The table lists the Young's modulus and maximum zone-centre phonon frequency without LO shift of 10 crystals of space group I4mm that contain germanium, calculated with PET-OMat-S in UPET 0.3.1.

| crystal | Young's modulus (GPa) | max. phonon at Γ, no LO shift (cm⁻¹) |
|---|---|---|
| NaPtGe3 | 37.14 | 205 |
| SrNiGe3 | 90.69 | 224 |
| NdIrGe3 | 101.74 | 254 |
| GdCo2GeSn | 126.63 | 283 |
| YbNi2SiGe | 139.32 | 370 |
| CoW2Si3Ge3 | 189.88 | 391 |
| HfW2Si3Ge3 | 270.82 | 388 |
| NbW2Si3Ge3 | 313.84 | 393 |
| VW2Si3Ge3 | 320.01 | 389 |
| TaW2Si3Ge3 | 324.01 | 394 |

- Of all entries, TaW2Si3Ge3 has the highest maximum zone-centre phonon frequency without LO shift, at 394 cm⁻¹, and NaPtGe3 the lowest, at 205 cm⁻¹.
- A tendency is seen for the maximum zone-centre phonon frequency without LO shift to be higher where the Young's modulus is higher.
- One deviation is found for HfW2Si3Ge3 and CoW2Si3Ge3. The Young's modulus is 270.82 GPa for HfW2Si3Ge3 and 189.88 GPa for CoW2Si3Ge3, while the maximum zone-centre phonon frequency without LO shift is 388 cm⁻¹ and 391 cm⁻¹, so the maximum zone-centre phonon frequency without LO shift of HfW2Si3Ge3 is lower despite its higher Young's modulus.
- A mean maximum zone-centre phonon frequency without LO shift of 388 cm⁻¹ is obtained for the 6 crystals that contain silicon, compared with 242 cm⁻¹ for the others.
- When one element is exchanged for the next heavier member of its group, as in VW2Si3Ge3 389 cm⁻¹, NbW2Si3Ge3 393 cm⁻¹, TaW2Si3Ge3 394 cm⁻¹, the maximum zone-centre phonon frequency without LO shift rises each time.